**Crystals of the CsCl type compared by lattice parameter a, shear modulus and bulk modulus**

This brief covers 9 crystals of the CsCl type. For each, it gives lattice parameter a, shear modulus and bulk modulus. The values come from SevenNet-l3i5 calculations run in SevenNet 0.13.0.

| crystal | a (Å) | shear modulus (GPa) | bulk modulus (GPa) |
|---|---|---|---|
| MnSi | 2.82 | 63 | 162.9 |
| TiCu | 3.08 | 32 | 130.8 |
| FeSi | 2.78 | 50 | 227.8 |
| SrTl | 4.11 | 8 | 25.8 |
| MgPd | 3.19 | 12 | 97.4 |
| TiRu | 3.08 | 67 | 240.6 |
| LiPd | 3.00 | 20 | 60.9 |
| AlRh | 3.01 | 48 | 199.6 |
| ScAg | 3.44 | 19 | 69.5 |

The highest bulk modulus belongs to TiRu, at 240.6 GPa. The lowest belongs to SrTl, at 25.8 GPa. The bulk modulus and the shear modulus tend to rise together. Crystals with a higher bulk modulus mostly have a higher shear modulus. Not every pair fits. For MgPd, the bulk modulus is 97.4 GPa, higher than the 60.9 GPa of LiPd. Its shear modulus of 12 GPa is lower than the 20 GPa of LiPd.